Table of net spin moments per atom for crystals that contain nickel

Using SIESTA, the net spin moments per atom of the 13 crystals that contain nickel collected in this table were computed with vdW-DF-C09. Structural relaxation had been carried out separately with PBEsol, prior to the calculations reported here. Unlike the other columns, the mean atomic mass comes from the formula alone, not from the calculations.

\begin{tabular}{lrr}
\hline
crystal & net moment per atom (μB) & mean atomic mass (u) \\
\hline
Fe2Ni5Pt (Pmm2) & 1.17 & 75.0 \\
MnNi6Pt (P4/mmm) & 0.77 & 75.3 \\
NiPt (P4/mmm) & 0.51 & 126.9 \\
CoNi2Ag3 (Cm) & 0.43 & 83.3 \\
NiAgRh6 (P-6m2) & 0.38 & 98.0 \\
Ta2NiO6 (P-1) & 0.22 & 57.4 \\
NiP2O6 (P-1) & 0.22 & 24.1 \\
Nb2NiO6 (P-1) & 0.22 & 37.8 \\
FeNiB2 (Amm2) & 0.21 & 34.0 \\
MgTi2NiO6 (R3) & 0.20 & 27.5 \\
La2TiNiO6 (Fm-3m) & 0.20 & 48.0 \\
NiCu (C2/m) & 0.02 & 61.1 \\
TiNiO3 (R3c) & 0.00 & 30.9 \\
\hline
\end{tabular}

There is a general tendency for the net spin moment per atom to be larger where the mean atomic mass is higher. This does not hold for NiCu compared with NiP2O6. With a higher mean atomic mass, 61.1 u versus 24.1 u, NiCu nonetheless has a smaller net spin moment per atom, 0.02 μB versus 0.22 μB. Another exception concerns NiAgRh6 and Fe2Ni5Pt: NiAgRh6 has the higher mean atomic mass of the two (98.0 u versus 75.0 u), yet its net spin moment per atom (0.38 μB) is smaller than that of Fe2Ni5Pt (1.17 μB). Of all entries, TiNiO3 has the smallest net spin moment per atom at 0.00 μB, whereas Fe2Ni5Pt reaches 1.17 μB, the largest net spin moment per atom listed. On average, crystals that contain platinum (3 of them) show a net spin moment per atom of 0.82 μB, and the others one of 0.21 μB.